**Table of density and volume per atom for crystals that contain boron**

This file holds density and volume per atom for 12 crystals that contain boron. The values come from PET-OMat-S+D3(BJ) calculations run in UPET 0.3.1. The mean atomic mass is given by the formula of each crystal. It is not a result of the calculations.

```
crystal      structure  mean atomic mass (u)  density (g/cm³)  volume per atom (Å³)
CuBSe2           I-42d                 58.07             5.81                 16.60
B4Sb3P           P-43m                 54.94             5.70                 16.01
GaIn2B3P3N3       P31m                 38.89             4.95                 13.05
AlGa2BP4            Pm                 37.64             3.52                 17.78
ScInB2S6           R-3                 37.38             3.27                 19.00
Y2Al3BN6            Cm                 29.47             4.06                 12.06
V3B3N8              Pm                 21.24             3.67                  9.60
AlB5AsN5            Cm                 18.83             2.51                 12.47
AlB5P3N3            C2                 18.00             2.04                 14.62
AlBN2            P-4m2                 16.45             3.39                  8.05
AlBN2            P-6m2                 16.45             2.18                 12.51
B6O               R-3m                 11.55             2.65                  7.25
```

As a rule of thumb, a higher mean atomic mass comes with a larger volume per atom in this table. Some crystals do not follow it. B4Sb3P is an exception. Its mean atomic mass is higher than that of ScInB2S6 (54.94 u against 37.38 u). Yet its volume per atom is smaller: 16.01 Å³ against 19.00 Å³. Of the crystals listed, 7 contain nitrogen. On average their volume per atom is 11.77 Å³. The other crystals average 15.33 Å³.